The table lists the volume per atom and lattice parameter c of 8 crystals of space group P2/c, calculated with CHGNet 0.3.0 in the chgnet package.

```
crystal  volume per atom (Å³)  c (Å)
NiWO4                  11.223  5.033
NbFeO4                 11.342  5.070
ScNbO4                 12.083  5.163
DyTaO4                 12.601  5.364
ZrGeO4                 12.711  5.651
ZrTiO4                 13.265  5.822
TiVSi4                 13.402  5.876
ZrSnO4                 14.544  6.038
```

The order by volume per atom and the order by lattice parameter c are identical. The largest lattice parameter c belongs to ZrSnO4 and the smallest lattice parameter c to NiWO4.